The longitudinal speed of sound, transverse speed of sound and minimum optical phonon frequency of 6 crystals that contain hafnium appear in the table that follows. They come from calculations with MACE-MPA-0, carried out in MACE 0.3.16.

```
crystal	longitudinal speed of sound (km/s)	transverse speed of sound (km/s)	min. optical phonon at Γ (cm⁻¹)
BaHf2PbO6 (Pmm2)	5.4	3.0	28.8
HfGeO4 (R-3m)	6.1	3.0	-83.7
HfSnO4 (Cmmm)	6.3	3.4	109.7
HfNbO4 (Cmmm)	6.5	3.2	63.3
Hf2V3N5 (R-3m)	6.5	3.5	80.8
Hf2Ti2NbC5 (Imm2)	7.7	4.6	131.9
```

Crystals with a higher minimum optical phonon frequency tend, on the whole, to have a higher transverse speed of sound as well. Compare HfSnO4 with Hf2V3N5. The minimum optical phonon frequency of HfSnO4 is higher (109.7 cm⁻¹ against 80.8 cm⁻¹), while its transverse speed of sound is lower (3.4 km/s against 3.5 km/s).

Negative entries in the table of phonon frequencies are to be read as imaginary frequencies, and their presence shows that the structure, as given, is not stable.